The 8 crystals with the wurtzite structure below are listed with their lattice parameter c, minimum direct gap and mean nearest-neighbour distance, computed by r2SCAN+D3(BJ) in GPAW.

| crystal | c (Å) | minimum direct gap (eV) | mean nearest-neighbour distance (Å) |
|---|---|---|---|
| BN | 4.1963 | 9.04 | 1.556 |
| GeC | 5.2912 | 3.37 | 1.971 |
| ZnS | 6.2043 | 2.88 | 2.317 |
| ZnTe | 7.0381 | 1.99 | 2.622 |
| GaP | 6.3402 | 1.78 | 2.360 |
| CuI | 6.9908 | 1.73 | 2.598 |
| ZnO | 5.1907 | 1.26 | 1.962 |
| InP | 6.8067 | 1.18 | 2.541 |

The order of the crystals by lattice parameter c matches their order by mean nearest-neighbour distance in every position. Extremes of lattice parameter c: maximum 7.0381 Å (ZnTe), minimum 4.1963 Å (BN).